For 15 crystals that contain aluminium, the table gives the net spin moments per atom as calculated with r2SCAN in the unnamed code. We relax the crystal structures with PBE before these calculations. Unlike the other values, the mean atomic mass follows directly from the formula.

| crystal | structure | net moment per atom (μB) | mean atomic mass (u) |
|---|---|---|---|
| Mn5Al2Ga3 | C2/m | 1.370 | 53.78 |
| Al2Ga3Fe5 | C2/m | 1.205 | 54.24 |
| AlFe6AsN2 | I-42m | 1.181 | 46.50 |
| AlCo8W3 | R3m | 1.086 | 87.50 |
| AlGaFe2 | P4/mmm | 0.983 | 52.10 |
| Nb3AlCo8 | R3m | 0.955 | 64.76 |
| VMnCrAlO6 | R3 | 0.900 | 28.09 |
| Cr4AlCuS8 | F-43m | 0.857 | 39.64 |
| CrAlCuSb | P2_1 | 0.678 | 66.07 |
| AlCoAgO3 | Imm2 | 0.501 | 40.30 |
| VAlNi2O6 | R3 | 0.400 | 29.13 |
| TiNbAl2Co4 | R-3m | 0.375 | 53.81 |
| MnAl2B6 | R-3m | 0.344 | 19.31 |
| Al7Co4Ag3 | P3m1 | 0.319 | 53.44 |
| Al2CoIr | P4/mmm | 0.105 | 76.28 |

The mean atomic mass does not follow the net spin moment per atom in any clear way here. On average, the net spin moment per atom comes to 1.186 μB for the 3 crystals that contain gallium and to 0.642 μB for the rest.